Below you'll find density and volume per atom for 8 crystals that contain tungsten. These are calculated values. I used VASP with RPBE. The mean atomic mass column comes straight from the formula, not from the calculations.

```
crystal      structure  density (g/cm³)  mean atomic mass (u)  volume per atom (Å³)
WSi2            I4/mmm              9.6                 80.00                 13.82
WC                Cmmm             13.5                 97.93                 12.03
WGe          rock salt             12.2                128.24                 17.47
AuW        zinc blende             12.6                190.41                 25.11
NiPdIrWMo           Cm             14.2                127.42                 14.93
WC             WC type             15.2                 97.93                 10.67
WSi2            P6_222              9.6                 80.00                 13.77
NiPdIrWMo        P-3m1             14.2                127.42                 14.92
```

WC (WC type) has the smallest volume per atom here, 10.67 Å³. At the other end is AuW, with 25.11 Å³. If you sort by mean atomic mass, the volume per atom mostly rises along with it. A higher mean atomic mass tends to mean a larger volume per atom. It doesn't hold for every pair. WC (Cmmm) has a mean atomic mass of 97.93 u and WSi2 (I4/mmm) one of 80.00 u. Still, the volume per atom of WC (Cmmm) (12.03 Å³) is smaller than that of WSi2 (I4/mmm) (13.82 Å³).